In the table, calculated values of the defect formation energy, maximum shift of a host atom and density of states near the Fermi level are given for 10 nitrogen interstitials. The calculations were performed with VASP 6.6.1 at the PBE level.

| crystal | crystal structure | defect | defect formation energy (eV) | max. shift of a host atom (Å) | DOS within 0.4 eV of the Fermi level (states/eV per atom) |
|---|---|---|---|---|---|
| Ta2Si | I4/mcm | N interstitial, cell of 25 atoms | −0.1 | 0.084 | 0.56 |
| ScPt3 | Cu3Au type | N interstitial, cell of 33 atoms | 2.1 | 0.130 | 0.51 |
| VB2 | P6/mmm | N interstitial, cell of 25 atoms | 5.0 | 0.182 | 0.40 |
| ZrNbC2 | R-3m | N interstitial, cell of 29 atoms | 3.0 | 0.182 | 0.28 |
| ZrHfH4 | C2/m | N interstitial, cell of 25 atoms | 0.1 | 0.189 | 0.28 |
| NbC | rock salt | N interstitial, cell of 33 atoms | 3.6 | 0.223 | 0.34 |
| MoB2 | R-3m | N interstitial, cell of 25 atoms | 3.3 | 0.361 | 0.22 |
| MnB2 | P6/mmm | N interstitial, cell of 25 atoms | 4.8 | 0.391 | 0.44 |
| WMo3N4 | P-3m1 | N interstitial, cell of 33 atoms | 3.0 | 0.534 | 0.39 |
| RhIrO4 | Cmmm | N interstitial, cell of 25 atoms | 3.8 | 1.214 | 0.47 |

From the values obtained, no clear connection between the maximum shift of a host atom and the density of states near the Fermi level is found. Of all entries, the N interstitial in Ta2Si has the highest density of states near the Fermi level and the N interstitial in MoB2 the lowest, with 0.56 states/eV per atom and 0.22 states/eV per atom respectively.

Neutral defects are considered, with energies referred to exchange of atoms with the pure elements.